Calculated values (r2SCAN, the unnamed code) of the band gap and minimum optical phonon frequency for 11 crystals that contain aluminium follow.

| crystal | band gap (eV) | min. optical phonon at Γ (cm⁻¹) |
|---|---|---|
| AlGaPN (R3m) | 0.000 | 132.7 |
| AlAg (WC type) | 0.000 | 129.8 |
| YScAl2O6 (P-3m1) | 4.672 | 126.1 |
| TaAlWMo (F-43m) | 0.000 | 103.8 |
| Al3In (Cu3Au type) | 0.000 | 92.7 |
| Al6CuPt2 (I4/mmm) | 0.000 | 91.2 |
| Al3InAs4 (P-43m) | 1.882 | 76.0 |
| AlAgSe2 (P3m1) | 1.467 | 42.1 |
| AlGaIn2Se6 (P-6m2) | 0.000 | -115.8 |
| GaAlN2 (P-6m2) | 2.419 | -303.8 |
| AlNiBN (P4/nmm) | 0.000 | -319.4 |

Sorting by band gap gives no recognisable order in minimum optical phonon frequency. For the 3 crystals that contain nitrogen, the mean minimum optical phonon frequency is -163.5 cm⁻¹, against 68.2 cm⁻¹ for the others. Phonon frequencies below zero are listed as negative numbers but are in fact imaginary. Their presence means that this form of the structure is not stable.